### Crystals that contain indium: band gaps

This table covers 10 crystals that contain indium. Listed are band gaps, calculated at the AM05 level with Quantum ESPRESSO 7.5. All structures had been relaxed with r2SCAN before these calculations. The mean atomic mass is not a calculated result. It follows from the formula.

```
crystal            band gap (eV)  mean atomic mass (u)
Sc5InN6 (C2/m)             0.354                  35.3
Ti4InGeC2 (P-6m2)          0.000                  50.4
GaInS3 (R32)               0.277                  56.1
Ca3In (Fm-3m)              0.000                  58.8
Al3In2As3P2 (R3m)          0.814                  59.7
LaInO3 (Pnma)              2.838                  60.3
InS (rock salt)            0.000                  73.4
In6SbAsP4 (C222)           0.000                  84.1
InAlSb2 (P3m1)             0.336                  96.3
GaInSb2 (C222)             0.000                 107.0
```

No clear link between band gap and mean atomic mass appears in these data.

Measured band gaps are usually larger than those calculated with AM05.